**Comparing minimum direct gap and lattice parameter a across crystals of space group P-4**

For 6 crystals of space group P-4, the minimum direct gap and lattice parameter a were calculated with LDA. The calculations were done in VASP. The table shows the results. The mean atomic mass column was not calculated. It comes from the formula of each crystal.

```
crystal      minimum direct gap (eV)  a (Å)  mean atomic mass (u)
Zn4Si3GeSb8                     0.26   6.00                    87
Zr3Si5C8                        0.28   4.66                    32
Hf3Si5C8                        0.39   4.62                    48
Zn4Si3GeAs8                     0.81   5.56                    64
Zn4Si3GeP8                      1.16   5.33                    42
Zn4Si3GeN8                      3.15   4.42                    33
```

The columns for lattice parameter a and mean atomic mass show a trend. The mean atomic mass mostly increases as the lattice parameter a increases. One exception can be seen when Zr3Si5C8 is compared with Hf3Si5C8. Zr3Si5C8 has the larger lattice parameter a, 4.66 Å against 4.62 Å. But its mean atomic mass is lower, 32 u against 48 u. The table spans values of the lattice parameter a from 4.42 Å to 6.00 Å. The top value is found for Zn4Si3GeSb8. The bottom value is found for Zn4Si3GeN8.